Computed density, isotopically pure lattice thermal conductivity at 300 K and lattice parameter a of crystals of space group P-4m2

Each row is one of 16 crystals of space group P-4m2. The columns give the density, isotopically pure lattice thermal conductivity at 300 K and lattice parameter a. These are calculated values, obtained with r2SCAN in VASP.

```json
[
  {"crystal": "GaAlN2", "density (g/cm³)": 4.746, "lattice thermal conductivity at 300 K, single isotopes (W/(m K))": 157.64, "a (Å)": 3.1414},
  {"crystal": "Cd2TeSe", "density (g/cm³)": 5.599, "lattice thermal conductivity at 300 K, single isotopes (W/(m K))": 4.87, "a (Å)": 4.4970},
  {"crystal": "Ga2AsP", "density (g/cm³)": 4.749, "lattice thermal conductivity at 300 K, single isotopes (W/(m K))": 45.49, "a (Å)": 3.9294},
  {"crystal": "GaAlP2", "density (g/cm³)": 3.230, "lattice thermal conductivity at 300 K, single isotopes (W/(m K))": 54.69, "a (Å)": 3.8653},
  {"crystal": "Cd2TeS", "density (g/cm³)": 5.297, "lattice thermal conductivity at 300 K, single isotopes (W/(m K))": 4.92, "a (Å)": 4.4155},
  {"crystal": "Be4Te3Se", "density (g/cm³)": 4.854, "lattice thermal conductivity at 300 K, single isotopes (W/(m K))": 56.61, "a (Å)": 3.9253},
  {"crystal": "AlGaIn2As4", "density (g/cm³)": 5.095, "lattice thermal conductivity at 300 K, single isotopes (W/(m K))": 20.20, "a (Å)": 4.1593},
  {"crystal": "ScGa5N6", "density (g/cm³)": 5.540, "lattice thermal conductivity at 300 K, single isotopes (W/(m K))": 89.48, "a (Å)": 3.2300},
  {"crystal": "MgZn3O4", "density (g/cm³)": 4.989, "lattice thermal conductivity at 300 K, single isotopes (W/(m K))": 36.07, "a (Å)": 3.2319},
  {"crystal": "MgCd3O4", "density (g/cm³)": 5.814, "lattice thermal conductivity at 300 K, single isotopes (W/(m K))": 13.16, "a (Å)": 3.4779},
  {"crystal": "GaAlAs2", "density (g/cm³)": 4.482, "lattice thermal conductivity at 300 K, single isotopes (W/(m K))": 45.03, "a (Å)": 4.0126},
  {"crystal": "Al2Ga3InN6", "density (g/cm³)": 5.462, "lattice thermal conductivity at 300 K, single isotopes (W/(m K))": 80.81, "a (Å)": 3.2077},
  {"crystal": "MgCdSe2", "density (g/cm³)": 4.449, "lattice thermal conductivity at 300 K, single isotopes (W/(m K))": 8.40, "a (Å)": 4.2786},
  {"crystal": "ScAl5N6", "density (g/cm³)": 3.308, "lattice thermal conductivity at 300 K, single isotopes (W/(m K))": 108.16, "a (Å)": 3.1428},
  {"crystal": "Al5GaP6", "density (g/cm³)": 2.643, "lattice thermal conductivity at 300 K, single isotopes (W/(m K))": 52.87, "a (Å)": 3.8682},
  {"crystal": "ScAl2Ga3N6", "density (g/cm³)": 4.692, "lattice thermal conductivity at 300 K, single isotopes (W/(m K))": 70.07, "a (Å)": 3.1990}
]
```

Among these crystals, the isotopically pure lattice thermal conductivity at 300 K of GaAlN2 is highest, at 157.64 W/(m K). The isotopically pure lattice thermal conductivity at 300 K of Cd2TeSe is lowest, at 4.87 W/(m K). The table shows a trend. Where the isotopically pure lattice thermal conductivity at 300 K is higher, the lattice parameter a is mostly smaller. Compare Ga2AsP and MgCd3O4. Ga2AsP has the higher isotopically pure lattice thermal conductivity at 300 K, 45.49 W/(m K) against 13.16 W/(m K). But its lattice parameter a is larger, 3.9294 Å against 3.4779 Å. Replacing one element by the next one down its group lowers the isotopically pure lattice thermal conductivity at 300 K each time: GaAlN2 157.64 W/(m K), GaAlP2 54.69 W/(m K), GaAlAs2 45.03 W/(m K). Of the crystals listed, 5 contain nitrogen. On average their isotopically pure lattice thermal conductivity at 300 K is 101.23 W/(m K). The other crystals average 31.12 W/(m K).